Here you will find 7 films with (001) faces, each with its maximum atomic spin moment and density of states near the Fermi level as calculated in the unnamed plane-wave code at the r2SCAN+rVV10 level. All calculations start from structures that had already been relaxed with PBEsol.

```
crystal       crystal structure    film  max. spin moment of an atom (μB)  DOS within 0.2 eV of the Fermi level (states/eV per atom)
TiCr2S4(001)               C2/m  10.6 Å                             2.572                                                        0.6
CoRu(001)                  Cmcm  11.7 Å                             1.856                                                        1.3
Co3B(001)                  Pnma   6.5 Å                             1.811                                                        0.7
Ti2CrN3(001)               Immm  17.5 Å                             2.132                                                        0.3
Co2Cu(001)                 P2/m  18.2 Å                             1.967                                                        0.7
CoNiRu(001)              P2_1/m  12.3 Å                             1.998                                                        1.2
LaMnSi2(001)               Cmcm  10.0 Å                             3.165                                                        0.4
```

Looking at the maximum atomic spin moment, Co3B(001) is at the low end of the table with 1.811 μB and LaMnSi2(001) at the high end with 3.165 μB. In general, where the maximum atomic spin moment is larger, the density of states near the Fermi level is lower, with some exceptions. It does not hold for CoNiRu(001) and Co3B(001). Here the crystal with the larger maximum atomic spin moment, CoNiRu(001) (1.998 μB against 1.811 μB), is also the one whose density of states near the Fermi level is higher (1.2 states/eV per atom against 0.7 states/eV per atom). For the 4 crystals that contain cobalt, the mean maximum atomic spin moment is 1.908 μB, while the other crystals average 2.623 μB. Although the maximum atomic spin moment is almost the same for Co2Cu(001) and CoNiRu(001), at 1.967 μB and 1.998 μB, the density of states near the Fermi level differs clearly: 0.7 states/eV per atom against 1.2 states/eV per atom.